Table of maximum shift of a host atom and gap between filled and empty levels for carbon vacancies

Table lists 12 carbon vacancies with maximum shift of a host atom and gap between filled and empty levels, calculated with PBE in VASP.

```
crystal	crystal structure	defect	max. shift of a host atom (Å)	gap between filled and empty levels (eV)
SiC	P6_3mc	C vacancy (site 3 of 3), cell of 47 atoms	0.07	0.11
GeSiC2	R3m	C vacancy (next to 3 Ge and 1 Si), cell of 27 atoms	0.11	0.00
BC2N	Pmm2	C vacancy (next to 2 B and 2 C), cell of 31 atoms	0.12	0.00
ZrSiC2	P3m1	C vacancy (next to 1 Si and 3 Zr), cell of 31 atoms	0.14	0.00
Si5PbC6	P3m1	C vacancy (site 4 of 6), cell of 35 atoms	0.18	0.00
HfSiC2	R3m	C vacancy (next to 3 Hf and 1 Si), cell of 27 atoms	0.22	0.33
Si2SnC3	P3m1	C vacancy (site 4 of 6), cell of 35 atoms	0.25	0.00
K2PdC2	P-3m1	C vacancy, cell of 29 atoms	0.30	0.70
SiC2	P3m1	C vacancy (site 1 of 4), −1.2% biaxial strain in the (0001) plane, cell of 23 atoms	0.33	0.24
SrC2	C2/c	C vacancy, cell of 23 atoms	0.60	0.47
CaMgC4	Cm	C vacancy (site 4 of 4), cell of 23 atoms	0.82	0.55
Na2CO3	C2/m	C vacancy, cell of 35 atoms	0.90	2.92
```

Averaged over the 7 crystals that contain silicon, the gap between filled and empty levels is 0.10 eV. Over the rest it is 0.93 eV. Where the gap between filled and empty levels is larger, the maximum shift of a host atom is mostly larger too.

Counterexample: gap between filled and empty levels of the C vacancy in SiC is larger than that of the C vacancy in ZrSiC2 (0.11 eV, 0.00 eV), yet the maximum shift of a host atom of the C vacancy in SiC is smaller (0.07 Å, 0.14 Å). Another exception: the gap between filled and empty levels of the C vacancy in K2PdC2 is larger than that of the C vacancy in SrC2 (0.70 eV vs. 0.47 eV), yet the maximum shift of a host atom of the C vacancy in K2PdC2 is smaller (0.30 Å vs. 0.60 Å).